Calculated values of Fermi velocity, bulk modulus, density of states near the Fermi level and longitudinal speed of sound are reported here for 16 crystals of two elements. All calculations used r2SCAN as implemented in VASP 6.6.1.

<table>
<tr><th>crystal</th><th>structure</th><th>mean Fermi velocity (×10⁵ m/s)</th><th>bulk modulus (GPa)</th><th>DOS within 0.2 eV of the Fermi level (states/eV per atom)</th><th>longitudinal speed of sound (km/s)</th></tr>
<tr><td>SiGe</td><td>rock salt</td><td>14.185</td><td>90.50</td><td>0.4</td><td>5.367</td></tr>
<tr><td>NbSi</td><td>Cmmm</td><td>7.919</td><td>172.32</td><td>0.5</td><td>6.679</td></tr>
<tr><td>HfAl</td><td>P4/mmm</td><td>5.640</td><td>119.14</td><td>0.7</td><td>4.811</td></tr>
<tr><td>MgCd</td><td>P4/mmm</td><td>12.940</td><td>48.63</td><td>0.3</td><td>3.423</td></tr>
<tr><td>Cr2Al</td><td>I4/mmm</td><td>3.059</td><td>202.85</td><td>0.8</td><td>7.715</td></tr>
<tr><td>ThRh</td><td>Cmcm</td><td>6.068</td><td>120.80</td><td>0.6</td><td>3.551</td></tr>
<tr><td>ThC</td><td>rock salt</td><td>4.305</td><td>139.18</td><td>0.4</td><td>4.814</td></tr>
<tr><td>InPt3</td><td>Cu3Au type</td><td>4.101</td><td>221.04</td><td>0.7</td><td>4.201</td></tr>
<tr><td>VRu</td><td>Imma</td><td>3.779</td><td>265.49</td><td>0.9</td><td>6.697</td></tr>
<tr><td>Rh2Bi</td><td>antifluorite</td><td>6.433</td><td>148.12</td><td>0.5</td><td>4.100</td></tr>
<tr><td>Rh2Sb</td><td>antifluorite</td><td>7.325</td><td>176.80</td><td>0.4</td><td>4.999</td></tr>
<tr><td>LuGa3</td><td>Cu3Au type</td><td>8.305</td><td>82.40</td><td>0.4</td><td>4.069</td></tr>
<tr><td>Al2Ru</td><td>antifluorite</td><td>7.984</td><td>136.62</td><td>0.4</td><td>6.132</td></tr>
<tr><td>AuSi</td><td>NiAs type</td><td>8.957</td><td>118.08</td><td>0.4</td><td>3.723</td></tr>
<tr><td>PaN</td><td>wurtzite</td><td>2.037</td><td>137.40</td><td>1.2</td><td>4.183</td></tr>
<tr><td>YSn3</td><td>Cu3Au type</td><td>7.651</td><td>63.87</td><td>0.5</td><td>3.546</td></tr>
</table>

Crystals with a higher Fermi velocity tend to have a lower bulk modulus. The tendency does not hold for NbSi compared with HfAl. With Fermi velocity values of 7.919 ×10⁵ m/s and 5.640 ×10⁵ m/s, their bulk moduli are 172.32 GPa and 119.14 GPa, so the bulk modulus of NbSi is higher. VRu has the highest bulk modulus, at 265.49 GPa. MgCd has the lowest, at 48.63 GPa.